### Volume per atom and maximum atomic spin moment for a set of crystals of space group P-62m

Calculated volume per atom and maximum atomic spin moment are tabulated for 19 crystals of space group P-62m. Calculations were done with PBE in VASP 6.6.1. Mean atomic masses are taken from the formulas, not from the calculations.

```json
[
  {"crystal": "LaMg4Co", "volume per atom (Å³)": 22.52, "max. spin moment of an atom (μB)": 0.20, "mean atomic mass (u)": 49},
  {"crystal": "LaZn4Cr", "volume per atom (Å³)": 19.06, "max. spin moment of an atom (μB)": 3.38, "mean atomic mass (u)": 75},
  {"crystal": "Na3Al9FeSi5", "volume per atom (Å³)": 17.59, "max. spin moment of an atom (μB)": 0.00, "mean atomic mass (u)": 28},
  {"crystal": "Mg3Ga9NiSi5", "volume per atom (Å³)": 17.47, "max. spin moment of an atom (μB)": 0.00, "mean atomic mass (u)": 50},
  {"crystal": "HfCdNi", "volume per atom (Å³)": 17.32, "max. spin moment of an atom (μB)": 0.00, "mean atomic mass (u)": 117},
  {"crystal": "Ni6Pb5B2", "volume per atom (Å³)": 16.66, "max. spin moment of an atom (μB)": 0.00, "mean atomic mass (u)": 108},
  {"crystal": "MnPdAs", "volume per atom (Å³)": 16.03, "max. spin moment of an atom (μB)": 3.77, "mean atomic mass (u)": 79},
  {"crystal": "FePtAs", "volume per atom (Å³)": 14.95, "max. spin moment of an atom (μB)": 2.71, "mean atomic mass (u)": 109},
  {"crystal": "MnRuAs", "volume per atom (Å³)": 14.82, "max. spin moment of an atom (μB)": 3.61, "mean atomic mass (u)": 77},
  {"crystal": "Ta3V7Si6", "volume per atom (Å³)": 14.08, "max. spin moment of an atom (μB)": 0.00, "mean atomic mass (u)": 67},
  {"crystal": "NbMnSi", "volume per atom (Å³)": 13.79, "max. spin moment of an atom (μB)": 0.77, "mean atomic mass (u)": 59},
  {"crystal": "Ta3V7P6", "volume per atom (Å³)": 13.36, "max. spin moment of an atom (μB)": 0.00, "mean atomic mass (u)": 68},
  {"crystal": "Fe2As", "volume per atom (Å³)": 12.58, "max. spin moment of an atom (μB)": 2.34, "mean atomic mass (u)": 62},
  {"crystal": "FeCuP", "volume per atom (Å³)": 12.00, "max. spin moment of an atom (μB)": 1.94, "mean atomic mass (u)": 50},
  {"crystal": "Mn2P", "volume per atom (Å³)": 11.56, "max. spin moment of an atom (μB)": 2.70, "mean atomic mass (u)": 47},
  {"crystal": "Mn3Zn9B5", "volume per atom (Å³)": 11.52, "max. spin moment of an atom (μB)": 2.32, "mean atomic mass (u)": 47},
  {"crystal": "V2Mn2P2C", "volume per atom (Å³)": 11.42, "max. spin moment of an atom (μB)": 1.93, "mean atomic mass (u)": 41},
  {"crystal": "TiCrIr2B2", "volume per atom (Å³)": 11.30, "max. spin moment of an atom (μB)": 0.88, "mean atomic mass (u)": 84},
  {"crystal": "VCrRh2B2", "volume per atom (Å³)": 10.70, "max. spin moment of an atom (μB)": 0.00, "mean atomic mass (u)": 55}
]
```

In this table, the mean atomic mass does not follow the maximum atomic spin moment in any clear way. For FePtAs and Mn2P, the maximum atomic spin moment is nearly identical (2.71 μB, 2.70 μB), while the mean atomic mass is clearly different (109 u, 47 u).

Calculations of this kind do not show whether all of these crystals can be made. Some exist only on paper.